The following table gives the formation energy, density and band gap for 15 crystals of space group I4mm that contain bromine. Every entry is the result of a PBEsol calculation performed with VASP 6.6.1.

```
crystal,formation energy (eV/atom),density (g/cm³),band gap (eV)
K3NaBr2O,-1.489,2.6,1.0
Cs2TeBrCl5,-1.364,3.7,2.4
Cs2SnBrCl5,-1.562,3.7,2.2
Rb2InAgBrCl5,-1.366,3.8,0.6
Cs2NaLaBr5Cl,-2.017,3.9,4.3
Rb2Tl2BrCl5,-1.284,4.0,0.7
K2SnI4BrCl,-1.142,4.0,0.3
Cs2InAgBrCl5,-1.412,4.3,0.6
Rb2SnI4BrCl,-1.183,4.4,0.2
Cs2Tl2BrCl5,-1.337,4.5,0.6
Cs2SnI4BrCl,-1.240,4.6,0.2
Cs2SnI5Br,-1.172,4.8,0.0
Cs2GeI5Br,-1.054,4.9,0.0
Cs2AgBiIBr5,-1.220,5.1,1.0
Cs2PbI5Br,-1.071,5.2,0.0
```

A higher formation energy goes, in most cases, with a higher density. A counterexample: K2SnI4BrCl (formation energy -1.142 eV/atom, density 4.0 g/cm³) and Cs2SnI4BrCl (formation energy -1.240 eV/atom, density 4.6 g/cm³). The formation energy of K2SnI4BrCl is higher, yet its density is lower. The series Cs2GeI5Br 4.9 g/cm³, Cs2SnI5Br 4.8 g/cm³, Cs2PbI5Br 5.2 g/cm³, in which only one element changes down a group, shows no consistent rise or fall in the density.